Calculated shear modulus, maximum zone-centre phonon frequency without LO shift and elastic constant C12 of crystals of space group P-6m2

The shear modulus, maximum zone-centre phonon frequency without LO shift and elastic constant C12 listed here for 11 crystals of space group P-6m2 are calculated values (PBE+D3(BJ), VASP).

\begin{tabular}{lrrr}
\hline
crystal & shear modulus (GPa) & max. phonon at Γ, no LO shift (cm⁻¹) & C12 (GPa) \\
\hline
WMoTe4 & 40.7 & 288.0 & 27.2 \\
TiTaSe4 & 34.0 & 312.5 & 47.9 \\
HfTaSe4 & 32.1 & 250.9 & 49.4 \\
WMoS4 & 47.7 & 467.1 & 54.4 \\
Mo3SnS8 & 30.2 & 450.2 & 57.2 \\
TaWSe2S2 & 36.6 & 407.9 & 57.7 \\
TaWS4 & 39.2 & 417.1 & 61.0 \\
TaMoS4 & 36.9 & 447.7 & 61.8 \\
ReTeS & 22.8 & 367.5 & 63.1 \\
AlBPN & 51.0 & 1022.0 & 161.0 \\
WMoO4 & 58.8 & 719.0 & 173.4 \\
\hline
\end{tabular}

A higher maximum zone-centre phonon frequency without LO shift generally goes with a higher elastic constant C12 here, though not in every case. Not every pair fits. Although the maximum zone-centre phonon frequency without LO shift of WMoS4 is higher than that of ReTeS (467.1 cm⁻¹, 367.5 cm⁻¹), its elastic constant C12, 54.4 GPa, is lower than the 63.1 GPa of ReTeS. If the table is split, the 3 crystals that contain selenium come to a mean maximum zone-centre phonon frequency without LO shift of 323.8 cm⁻¹, the rest to 522.3 cm⁻¹.